For 12 crystals that contain iron, the net spin moments per atom listed here were calculated with LDA, using SIESTA. Before these calculations, the structures were relaxed with another method, PBEsol. Mean atomic masses are taken from the formula rather than from the calculations.

| crystal | structure | net moment per atom (μB) | mean atomic mass (u) |
|---|---|---|---|
| MnFePdPt | Cmmm | 1.773 | 103.07 |
| FeCo7 | P4/mmm | 1.663 | 58.55 |
| MnFeNiPt | Cmmm | 1.533 | 91.14 |
| FeCo2Ni | P-6m2 | 1.464 | 58.10 |
| In2Fe4Co | R-3m | 1.423 | 73.14 |
| MnFeNi5Pt | Immm | 1.175 | 74.92 |
| Fe4Ni7Pt5 | P-4m2 | 1.142 | 100.60 |
| Fe3O4 | Fd-3m | 0.569 | 33.08 |
| Fe2Mo | P6_3/mmc | 0.393 | 69.21 |
| TiFe3N | Pm-3m | 0.096 | 45.88 |
| KNaFeF4 | I4mm | 0.000 | 27.70 |
| MnAlFe2 | Heusler | 0.000 | 48.40 |

Averaged over the 3 crystals that contain cobalt, the net spin moment per atom comes to 1.517 μB, while the others average 0.742 μB. In general, a larger net spin moment per atom goes together with a higher mean atomic mass, though not in every case. An exception appears with FeCo7 and Fe4Ni7Pt5. Although FeCo7 has the larger net spin moment per atom (1.663 μB against 1.142 μB), its mean atomic mass of 58.55 u is lower than the 100.60 u of Fe4Ni7Pt5.